Below are the density and volume per atom for 14 crystals that contain arsenic, calculated with GFN1-xTB as implemented in tblite. The mean atomic mass is included for reference and follows from the formula, not from any calculation.

\begin{tabular}{lrrrr}
\hline
crystal & structure & mean atomic mass (u) & density (g/cm³) & volume per atom (Å³) \\
\hline
Al6AsP5 & P31m & 32.64 & 2.528 & 21.44 \\
Al3In2AsP4 & R3m & 50.94 & 3.622 & 23.36 \\
Al3InAs2P2 & C2 & 50.94 & 3.760 & 22.50 \\
Al2Ga6As7P & Cm & 64.23 & 4.598 & 23.20 \\
AlGa2As3 & P3m1 & 65.20 & 4.665 & 23.21 \\
Ga7Sb2As2P3 & R3m & 69.60 & 4.680 & 24.69 \\
Al3Ga4SbAs6 & I-4m2 & 66.51 & 4.685 & 23.57 \\
AlGa3As3N & P3m1 & 59.37 & 4.775 & 20.65 \\
Ga6SbAs4P & P3m1 & 72.56 & 4.911 & 24.53 \\
GaInAsP & C2 & 72.61 & 4.950 & 24.36 \\
AlInAs2 & P3m1 & 72.91 & 4.997 & 24.23 \\
AlGa2InAs4 & P3m1 & 72.62 & 5.060 & 23.83 \\
Ga3InAs4 & Amm2 & 77.96 & 5.319 & 24.34 \\
AlGaIn4As6 & P3m1 & 83.79 & 5.391 & 25.81 \\
\hline
\end{tabular}

Of all the entries, AlGaIn4As6 shows the highest density (5.391 g/cm³) and Al6AsP5 the lowest (2.528 g/cm³). There is a general tendency for the mean atomic mass to be higher where the density is higher, with some exceptions. This does not hold for AlGa3As3N and AlGa2As3: the density of AlGa3As3N is higher (4.775 g/cm³ compared with 4.665 g/cm³), but its mean atomic mass is lower, 59.37 u against 65.20 u. Taking only the 10 crystals that contain gallium, the average density is 4.903 g/cm³, compared with 3.727 g/cm³ for those that do not.